Calculated elastic constant C12, elastic constant C44 and mean nearest-neighbour distance for a set of crystals of the CsCl type

The table lists the elastic constant C12, elastic constant C44 and mean nearest-neighbour distance of 13 crystals of the CsCl type, calculated at the PBEsol level with GPAW.

| crystal | C12 (GPa) | C44 (GPa) | mean nearest-neighbour distance (Å) |
|---|---|---|---|
| LiLa | 21 | 25.25 | 3.307 |
| InBr | 22 | 9.31 | 3.350 |
| SrTl | 24 | 27.01 | 3.480 |
| SrHg | 25 | 21.83 | 3.405 |
| LiIn | 33 | 41.93 | 2.892 |
| GaIn | 52 | 13.17 | 3.045 |
| MnZn | 136 | 125.56 | 2.544 |
| NbMo | 145 | 66.95 | 2.764 |
| AlRh | 161 | 116.02 | 2.582 |
| ZnRh | 166 | 117.57 | 2.581 |
| LuIr | 166 | 79.40 | 2.870 |
| ZnCo | 171 | 145.47 | 2.455 |
| ZnIr | 208 | 139.82 | 2.591 |

The elastic constant C12 ranges from 21 GPa for LiLa to 208 GPa for ZnIr. With some exceptions, the crystals with a higher elastic constant C44 also show a higher elastic constant C12. A counterexample is given by SrTl and GaIn. With an elastic constant C44 of 27.01 GPa, SrTl exceeds GaIn (13.17 GPa) in this respect, but its elastic constant C12, 24 GPa, is lower than the 52 GPa found for GaIn. The 4 crystals that contain zinc have a mean elastic constant C12 of 170 GPa, compared with 72 GPa for the remaining entries.